### Computed outward shift of the neighbours, maximum shift of a host atom and defect formation energy for point defects in crystals that contain nickel

For 11 point defects in crystals that contain nickel, the outward shift of the neighbours, maximum shift of a host atom and defect formation energy given in the table were obtained from SevenNet-0 calculations performed with SevenNet 0.13.0.

| crystal | crystal structure | defect | mean outward shift of neighbours (Å) | max. shift of a host atom (Å) | defect formation energy (eV) |
|---|---|---|---|---|---|
| FeNi | WC type | Ni-on-Fe antisite, cell of 36 atoms | 0.0 | 0.011 | −0.1 |
| MnNi3 | Cu3Au type | Mn vacancy, cell of 31 atoms | 0.0 | 0.011 | 1.7 |
| FeNi4 | I4/m | Fe-on-Ni antisite, cell of 30 atoms | 0.0 | 0.017 | −0.1 |
| ZnNi2Cu | Heusler | Ni-on-Cu antisite, cell of 32 atoms | 0.0 | 0.020 | 0.1 |
| MnFeCo3Ni3 | R-3m | Fe-on-Co antisite, cell of 32 atoms | 0.0 | 0.052 | −0.1 |
| In2Ni3S2 | R-3m | Ni-on-In antisite (6-fold site), cell of 28 atoms | −0.1 | 0.059 | 2.0 |
| HfCoNiSi2 | C2/m | Co-on-Hf antisite, cell of 30 atoms | 0.0 | 0.067 | 3.2 |
| Al4CoNi3 | Im-3m | Ni-on-Al antisite, cell of 32 atoms | 0.1 | 0.092 | 0.9 |
| Co5NiS8 | F-43m | Co vacancy (6-fold site), cell of 27 atoms | 0.0 | 0.111 | 2.2 |
| CoNiSi4 | P4/mmm | Si-on-Co antisite, −1% biaxial strain in the (001) plane, cell of 24 atoms | 0.1 | 0.126 | 2.8 |
| CoNi2Si6 | P-3m1 | Si-on-Ni antisite, cell of 36 atoms | 0.1 | 0.140 | 2.4 |

The maximum shift of a host atom and the defect formation energy tend to increase together, so that crystals whose maximum shift of a host atom is larger mostly show a higher defect formation energy. This trend does not hold for every pair, however. Of the Fe-on-Co antisite in MnFeCo3Ni3 and the Mn vacancy in MnNi3, the Fe-on-Co antisite in MnFeCo3Ni3 has the larger maximum shift of a host atom (0.052 Å against 0.011 Å), yet its defect formation energy (−0.1 eV) is lower than that of the Mn vacancy in MnNi3 (1.7 eV). The 6 crystals that contain cobalt have a mean maximum shift of a host atom of 0.098 Å, while the remaining ones average 0.024 Å. Energies of the neutral defects are given relative to the pure elements, with which the atoms are exchanged.